# Computed lattice parameter b and minimum optical phonon frequency of crystals of space group Ima2

Below you will find 7 crystals of space group Ima2 with their lattice parameter b and minimum optical phonon frequency, all of them computed with PBEsol in the unnamed code.

```
crystal   b (Å)  min. optical phonon at Γ (cm⁻¹)
HfMoSi     6.22                           122.99
HfWSi      6.21                           108.61
ZrTaSi     6.33                           107.60
TiCoMo     5.84                           135.78
Ca2In2O5   5.87                            57.76
HfTaSi     6.30                           109.69
HfNbSi     6.31                           121.40
```

TiCoMo has the highest minimum optical phonon frequency in the table, 135.78 cm⁻¹, and Ca2In2O5 the lowest, 57.76 cm⁻¹. The lattice parameter b does not follow the minimum optical phonon frequency in any obvious pattern here.